# Calculated minimum optical phonon frequency and elastic constant C11 for crystals of space group P6_3/mmc

I ran SevenNet-0 calculations in SevenNet for 11 crystals of space group P6_3/mmc, and the table gives the resulting minimum optical phonon frequency and elastic constant C11.

<table>
<tr><th>crystal</th><th>min. optical phonon at Γ (cm⁻¹)</th><th>C11 (GPa)</th></tr>
<tr><td>Mo3Sn</td><td>-65.0</td><td>222.3</td></tr>
<tr><td>AlInTe3</td><td>-31.7</td><td>46.5</td></tr>
<tr><td>TiCd2</td><td>13.9</td><td>99.4</td></tr>
<tr><td>VMo2N</td><td>20.8</td><td>418.4</td></tr>
<tr><td>AlInSe3</td><td>28.8</td><td>58.6</td></tr>
<tr><td>Zr2TiC</td><td>30.1</td><td>180.0</td></tr>
<tr><td>ScInSe3</td><td>31.1</td><td>67.7</td></tr>
<tr><td>Mg4ScAlO7</td><td>37.5</td><td>215.6</td></tr>
<tr><td>Nb3Al3C5</td><td>41.1</td><td>366.0</td></tr>
<tr><td>AlInS3</td><td>50.1</td><td>95.7</td></tr>
<tr><td>Zr2CO</td><td>51.4</td><td>321.9</td></tr>
</table>

- In terms of minimum optical phonon frequency, Zr2CO was at the top with 51.4 cm⁻¹ and Mo3Sn at the bottom with -65.0 cm⁻¹.
- In this table the minimum optical phonon frequency and the elastic constant C11 showed no clear relation.
- With only one element replaced by the next one down its group, the minimum optical phonon frequency went down each time (AlInS3 50.1 cm⁻¹, AlInSe3 28.8 cm⁻¹, AlInTe3 -31.7 cm⁻¹).

Negative entries in the phonon frequency table were imaginary frequencies. Where they appeared, the structure was not stable in the form that was computed.